For 14 crystals of space group I-4, this entry gives Young's modulus, volume per atom and Poisson's ratio as obtained from PET-OMat-S calculations in UPET.

```
crystal     Young's modulus (GPa)  volume per atom (Å³)  Poisson's ratio
ZrGe5Pb4                       15                32.824            0.436
GaCu2BiSe4                     27                25.443            0.415
MgCu2SnTe4                     44                30.677            0.324
Ga2HgSe4                       46                27.222            0.254
BeAg2SnS4                      56                21.607            0.344
Zr5HfN8                        65                15.903            0.411
Zn2GeSnAs4                     82                24.936            0.250
MgCdSi2P4                      92                21.419            0.288
AlGa4As5                       97                23.762            0.235
Zn2SiSnP4                     115                21.203            0.235
BeCdSi2P4                     125                19.174            0.247
BPO4                          148                10.998            0.090
Al4SeC2S                      164                16.118            0.242
Si9C                          167                17.882            0.220
```

Between BPO4, at 10.998 Å³, and ZrGe5Pb4, at 32.824 Å³, lie all other volumes per atom of the table. In most cases, a crystal whose Young's modulus is higher has a smaller volume per atom. Zn2SiSnP4 runs against this tendency: its Young's modulus of 115 GPa is higher than that of Zr5HfN8 (65 GPa), yet its volume per atom, 21.203 Å³, is larger than the 15.903 Å³ of Zr5HfN8. Split by whether they contain phosphorus, the crystals give mean volumes per atom of 18.198 Å³ for the 4 that do and 23.637 Å³ for the others.